Using Quantum ESPRESSO 7.5 with revPBE+D3(BJ), the densities of states near the Fermi level were calculated for 6 crystals of four elements, and the results are collected in the table below. Before these calculations, the crystal structures were relaxed with PBE+D3(BJ), which is another method. The mean atomic mass in the table is not a result of the calculations. It follows directly from the formula of each crystal.

| crystal | structure | mean atomic mass (u) | DOS within 0.2 eV of the Fermi level (states/eV per atom) |
|---|---|---|---|
| AuSbI2Cl2 | P3m1 | 107 | 0.602 |
| AgSbI2Cl2 | P3m1 | 92 | 0.474 |
| GeBiSbSe4 | R3m | 103 | 0.392 |
| InGeSbSe4 | R3m | 89 | 0.356 |
| Sn2TeSeS2 | P3m1 | 85 | 0.237 |
| InB3SbN3 | Pmm2 | 39 | 0.185 |

Looking at the density of states near the Fermi level, the two ends of the range are AuSbI2Cl2 with 0.602 states/eV per atom and InB3SbN3 with 0.185 states/eV per atom. When the crystals are compared, those with a higher mean atomic mass usually also show a higher density of states near the Fermi level, though there may be exceptions. GeBiSbSe4 and AgSbI2Cl2 go against this tendency. GeBiSbSe4 has the higher mean atomic mass of the two (103 u against 92 u), but its density of states near the Fermi level (0.392 states/eV per atom) is lower than that of AgSbI2Cl2 (0.474 states/eV per atom).